### Calculated maximum gap near the Fermi level, distance to the site's neighbours and change in volume per atom for point defects in crystals that contain zinc

The following table gives the maximum gap near the Fermi level, distance to the site's neighbours and change in volume per atom for 14 point defects in crystals that contain zinc. These values come from PBE calculations carried out in VASP.

```
crystal     crystal structure                                                               defect  max. gap near the Fermi level (eV)  mean distance to neighbours (Å)  change in volume (%)
MgZn3O4                  P3m1                                                             8.33% In                                0.87                            2.117                 2.630
Mg2Zn2TeS3               Amm2                                           Ga-doped, cell of 32 atoms                                0.55                            2.587                 1.197
MgZnSeS                  Pmm2                                           As-doped, cell of 32 atoms                                1.09                            2.539                 0.191
Mg6ZnSnO8                C2/m                                                             16.7% Al                                1.32                            1.943                 1.407
Zn2GeSnO6                  R3                                           In-doped, cell of 40 atoms                                1.14                            2.156                 2.900
ZnGeO3                    R-3                                           Mg-doped, cell of 40 atoms                                2.25                            2.052                -0.303
Zn2TeSe                  P3m1                                            I-doped, cell of 36 atoms                                0.36                            2.929                 3.137
ZnIn2Te4                  I-4  Si-doped, −1.6% biaxial strain in the (001) plane, cell of 35 atoms                                0.75                            2.603                -0.231
Cu2ZnSnS4                 I-4                                           Cd-doped, cell of 32 atoms                                0.62                            2.544                 3.295
Zn2SiSnO6                  R3                                           Ga-doped, cell of 40 atoms                                1.87                            2.085                 1.109
ZnAl4CdO8               F-43m                                                               25% Ge                                1.71                            2.094                 5.404
ZnHgS2                     Cm                                           Cd-doped, cell of 36 atoms                                0.64                            2.587                -0.180
ZnGa2Se4                  I-4    Al-doped, +3% biaxial strain in the (001) plane, cell of 35 atoms                                1.17                            2.456                 0.641
ZnTe                    I-4m2                      25% Cl, +1.2% biaxial strain in the (001) plane                                0.88                            2.679                 0.122
```

- A larger distance to the site's neighbours is, in most cases, accompanied by a smaller maximum gap near the Fermi level.
- The trend does not hold for ZnTe with 25% Cl and Cd-doped Cu2ZnSnS4. Although the distance to the site's neighbours of ZnTe with 25% Cl is larger (2.679 Å compared with 2.544 Å), its maximum gap near the Fermi level is larger, at 0.88 eV against 0.62 eV.
- A further exception involves As-doped MgZnSeS and MgZn3O4 with 8.33% In: As-doped MgZnSeS has the larger distance to the site's neighbours (2.539 Å against 2.117 Å for MgZn3O4 with 8.33% In), while its maximum gap near the Fermi level (1.09 eV) is larger than that of MgZn3O4 with 8.33% In (0.87 eV).
- Crystals that contain oxygen, 6 in number, have a mean distance to the site's neighbours of 2.075 Å, whereas the others have one of 2.615 Å.